## Effective electron mass and electron affinity for sheets that contain zirconium: calculated values

We computed effective electron mass and electron affinity with PBE+D3(BJ) in GPAW for 13 sheets that contain zirconium, and the table gives the results.

```json
[
  {"crystal": "ZrHfO4", "form": "single layer", "electron mass (mₑ)": 1.44, "electron affinity (eV)": 3.4},
  {"crystal": "ZrGeTe4", "form": "2 layers", "electron mass (mₑ)": 0.35, "electron affinity (eV)": 4.2},
  {"crystal": "ZrHfN2Cl2", "form": "single layer", "electron mass (mₑ)": 0.61, "electron affinity (eV)": 4.5},
  {"crystal": "ZrBrN", "form": "2 layers", "electron mass (mₑ)": 0.32, "electron affinity (eV)": 4.6},
  {"crystal": "ZrHf3Se7S", "form": "single layer", "electron mass (mₑ)": 0.31, "electron affinity (eV)": 5.1},
  {"crystal": "ZrSeS", "form": "single layer", "electron mass (mₑ)": 0.41, "electron affinity (eV)": 5.2},
  {"crystal": "ZrHf3Se3S5", "form": "single layer", "electron mass (mₑ)": 0.34, "electron affinity (eV)": 5.2},
  {"crystal": "Zr2Hf2Se3S5", "form": "single layer", "electron mass (mₑ)": 0.37, "electron affinity (eV)": 5.2},
  {"crystal": "Zr2Se3S", "form": "single layer", "electron mass (mₑ)": 0.36, "electron affinity (eV)": 5.3},
  {"crystal": "ZrHf2S6", "form": "2 layers", "electron mass (mₑ)": 0.46, "electron affinity (eV)": 5.3},
  {"crystal": "ZrS2", "form": "3 layers", "electron mass (mₑ)": 0.49, "electron affinity (eV)": 5.4},
  {"crystal": "ZrTiN2Cl2", "form": "2 layers", "electron mass (mₑ)": 0.33, "electron affinity (eV)": 5.5},
  {"crystal": "ZrHf2TiS8", "form": "2 layers", "electron mass (mₑ)": 0.53, "electron affinity (eV)": 5.6}
]
```

The effective electron mass runs from 0.31 mₑ for ZrHf3Se7S up to 1.44 mₑ for ZrHfO4. Knowing the electron affinity of a crystal here tells you little about its effective electron mass.